## Summary of formation energy, band gap and volume per atom for crystals that contain tellurium

Calculations with r2SCAN, carried out in VASP, provide the formation energy, band gap and volume per atom of the 10 crystals that contain tellurium listed below.

<table>
<tr><th>crystal</th><th>formation energy (eV/atom)</th><th>band gap (eV)</th><th>volume per atom (Å³)</th></tr>
<tr><td>RbTe2Se6 (R-3m)</td><td>-0.07</td><td>0.0</td><td>35.2</td></tr>
<tr><td>Zn3HgTe4 (Cm)</td><td>-0.45</td><td>1.0</td><td>30.2</td></tr>
<tr><td>Ge2Bi2Te5 (Cm)</td><td>-0.10</td><td>0.3</td><td>33.4</td></tr>
<tr><td>Sc8Te3Se5 (Imm2)</td><td>-1.60</td><td>0.0</td><td>22.4</td></tr>
<tr><td>Sn5Te4Se (I4/mmm)</td><td>-0.28</td><td>0.0</td><td>31.3</td></tr>
<tr><td>Hg4Te3Se (Cm)</td><td>-0.19</td><td>0.0</td><td>34.1</td></tr>
<tr><td>Mg2Zn3TeS4 (R3m)</td><td>-1.05</td><td>0.7</td><td>22.5</td></tr>
<tr><td>W5Te8 (C2/m)</td><td>0.11</td><td>0.0</td><td>24.1</td></tr>
<tr><td>Cd8TeSe7 (C2/m)</td><td>-0.60</td><td>0.0</td><td>23.8</td></tr>
<tr><td>Pb3TeSeS (P3m1)</td><td>-0.61</td><td>0.8</td><td>30.2</td></tr>
</table>

The volume per atom ranges from 22.4 Å³ for Sc8Te3Se5 to 35.2 Å³ for RbTe2Se6. In general, crystals with a higher formation energy also have a larger volume per atom, although the relation is not strict. One exception is W5Te8, compared with Sn5Te4Se. Although the formation energy of W5Te8 is higher (0.11 eV/atom against -0.28 eV/atom), its volume per atom (24.1 Å³) is smaller than that of Sn5Te4Se (31.3 Å³). Cd8TeSe7 and Pb3TeSeS have almost equal formation energies, -0.60 eV/atom and -0.61 eV/atom. Their volumes per atom, however, are clearly different: 23.8 Å³ and 30.2 Å³.